**Crystals that contain cadmium, calculated bulk modulus and volume per atom**

The bulk modulus and volume per atom given here for 11 crystals that contain cadmium were calculated, with PW91 as the method and SIESTA 5.4.2 as the code.

```
crystal       structure  bulk modulus (GPa)  volume per atom (Å³)
Mg2ZnCdO4          P4mm              136.97                  11.0
CdO         zinc blende               98.87                  17.0
Cd2SeS           P4/mmm               67.91                  22.4
CdHgS2             P3m1               63.84                  25.9
ZnCd2S3           I-4m2               60.75                  24.1
CdSe           wurtzite               52.04                  29.3
Cd2SeS              R3m               51.32                  27.9
CdHgTeS            P3m1               45.36                  31.4
Cd2Hg2Te3S           Pm               39.88                  33.8
ZnCd2Te3          I-4m2               33.36                  34.2
Cd4PTe2Br          Pmm2               29.71                  33.7
```

The bulk modulus ranges from 29.71 GPa for Cd4PTe2Br to 136.97 GPa for Mg2ZnCdO4. In most cases, the crystal with the higher bulk modulus has the smaller volume per atom. An example that does not fit is CdHgS2, whose bulk modulus (63.84 GPa) is higher than that of ZnCd2S3 (60.75 GPa), although its volume per atom (25.9 Å³) is larger than that of ZnCd2S3 (24.1 Å³).